### Table of volume per atom and band gap for a set of crystals that contain selenium

The following table gives calculated values for 7 crystals that contain selenium. The volume per atom and band gap were computed with PBE0, and all runs were performed with the unnamed code.

| crystal | volume per atom (Å³) | band gap (eV) |
|---|---|---|
| TiSe (NiAs type) | 17.06 | 0.0 |
| CdSe (NiAs type) | 23.29 | 1.4 |
| CaSe (CsCl type) | 24.01 | 2.2 |
| MgSe (wurtzite) | 26.30 | 4.3 |
| CdSe (zinc blende) | 28.87 | 2.1 |
| PbSe (rock salt) | 29.43 | 1.3 |
| SnSe (zinc blende) | 38.07 | 0.9 |

At the upper end of the range, SnSe reaches a volume per atom of 38.07 Å³. At the lower end stands TiSe, with 17.06 Å³. Within this set of crystals, the volume per atom gives no reliable indication of the band gap.